### Crystals that contain gallium: density, formation energy, effective hole mass and mean nearest-neighbour distance

r2SCAN calculations in VASP 6.6.1 give the density, formation energy, effective hole mass and mean nearest-neighbour distance of the 15 crystals that contain gallium listed here.

| crystal | density (g/cm³) | formation energy (eV/atom) | hole mass (mₑ) | mean nearest-neighbour distance (Å) |
|---|---|---|---|---|
| ScAl2GaN4 (P2/m) | 4.99 | -1.2886 | 0.544 | 2.0647 |
| Sc3AlGa3N7 (Cm) | 5.43 | -1.1760 | 0.475 | 2.0918 |
| Al2GaPN2 (Cm) | 3.77 | -0.9012 | 0.390 | 1.9810 |
| Al2Ga2PN3 (Pm) | 4.27 | -0.8164 | 0.423 | 1.9674 |
| Ga2CdS4 (Ama2) | 3.93 | -0.7918 | 0.605 | 2.3015 |
| Al3GaIn4N8 (P3m1) | 5.73 | -0.6612 | 0.436 | 1.9718 |
| ScAlGaInAs4 (Pm) | 4.51 | -0.5935 | 0.183 | 2.5124 |
| Al2GaAs3 (Cm) | 4.22 | -0.5724 | 0.223 | 2.4554 |
| AlGa2As3 (Pm) | 4.75 | -0.5115 | 0.168 | 2.4531 |
| AlGa5As4P2 (Pmm2) | 4.66 | -0.4977 | 0.183 | 2.4131 |
| Ga7As3P4 (R3m) | 4.66 | -0.4847 | 0.219 | 2.3842 |
| Al3GaSbAs3 (Pm) | 4.24 | -0.4766 | 0.247 | 2.4841 |
| AlGa4InAs6 (P3m1) | 5.08 | -0.4439 | 0.176 | 2.4728 |
| AlGaBP3 (P3m1) | 3.18 | -0.3430 | 0.294 | 2.1647 |
| GaTl3S4 (I422) | 6.61 | -0.2043 | 0.513 | 2.7587 |

The mean nearest-neighbour distance is largest for GaTl3S4 and smallest for Al2Ga2PN3, at 2.7587 Å and 1.9674 Å. A larger mean nearest-neighbour distance tends to go with a higher formation energy. Exceptions exist. For ScAlGaInAs4, the mean nearest-neighbour distance is 2.5124 Å and the formation energy -0.5935 eV/atom, for AlGaBP3 they are 2.1647 Å and -0.3430 eV/atom, so the mean nearest-neighbour distance of ScAlGaInAs4 is larger while its formation energy is lower.